### Status of the density, shear modulus and transverse speed of sound calculations for crystals of four elements

Below are the density, shear modulus and transverse speed of sound for 10 crystals of four elements. I obtained every value from MACE-MPA-0 calculations run in MACE.

| crystal | density (g/cm³) | shear modulus (GPa) | transverse speed of sound (km/s) |
|---|---|---|---|
| MnFePdPt (Pmmm) | 11.882 | 71.7 | 2.46 |
| Zr3Ta3Mo2Si4 (Amm2) | 9.291 | 95.0 | 3.20 |
| NbIrRu2O8 (Imm2) | 7.505 | 61.8 | 2.87 |
| TaNbIn2O8 (P2) | 6.942 | 63.1 | 3.01 |
| Mn6AlGaC2 (Fm-3m) | 6.539 | 95.5 | 3.82 |
| Zn4CdHg3Se8 (R3m) | 6.160 | 16.6 | 1.64 |
| Ba2ZnBiAs (Ima2) | 5.926 | 14.6 | 1.57 |
| GaB5Sb5As (Cm) | 5.780 | 41.5 | 2.68 |
| Cd6TeSeS4 (C222) | 4.906 | 14.0 | 1.69 |
| Mg3PbTe2Se2 (Cm) | 4.405 | 10.8 | 1.57 |

I see a general tendency for a higher shear modulus to go with a higher transverse speed of sound. The trend does not hold for MnFePdPt and NbIrRu2O8. Although the shear modulus of MnFePdPt is higher (71.7 GPa compared with 61.8 GPa), its transverse speed of sound of 2.46 km/s is lower than the 2.87 km/s of NbIrRu2O8. Averaged over the 3 crystals that contain selenium, the transverse speed of sound is 1.63 km/s. For the rest it is 2.80 km/s.